The table below lists the net spin moment per atom and density of states near the Fermi level of 15 crystals that contain platinum, calculated with r2SCAN in VASP. The structures were not relaxed with the method used for these calculations. They come from an earlier relaxation with PBEsol.

```
crystal                net moment per atom (μB)  DOS within 0.2 eV of the Fermi level (states/eV per atom)
NiPt2RuSi4 (Pm)                           0.041                                                      0.258
MnFePdPt (Pmm2)                           1.983                                                      0.535
Mn2FeNi4Pt (Pmm2)                         1.644                                                      0.590
Fe3Pd3Pt2 (P-4m2)                         1.398                                                      0.675
MnPt3 (Cu3Au type)                        1.147                                                      0.680
VPt3 (I4/mmm)                             0.253                                                      0.748
FeNiPt (P3m1)                             1.319                                                      0.757
CoNiPt (I4mm)                             0.990                                                      0.806
CoPdPtRu (Pmmm)                           1.156                                                      0.850
Fe3NiPtIr (P4mm)                          1.893                                                      0.900
CoNi2Pt (Pmmm)                            0.947                                                      0.950
Co2Ni2Pt3Ru (P4mm)                        0.644                                                      0.985
Ni5Pt (P-3m1)                             0.645                                                      1.059
Ni2Pt (Immm)                              0.652                                                      1.136
DyPtBi (half-Heusler)                     1.635                                                      2.505
```

Across the table, the net spin moment per atom does not follow the density of states near the Fermi level in any obvious way. NiPt2RuSi4 and MnFePdPt mark the lower and upper limits of the net spin moment per atom, with 0.041 μB and 1.983 μB respectively.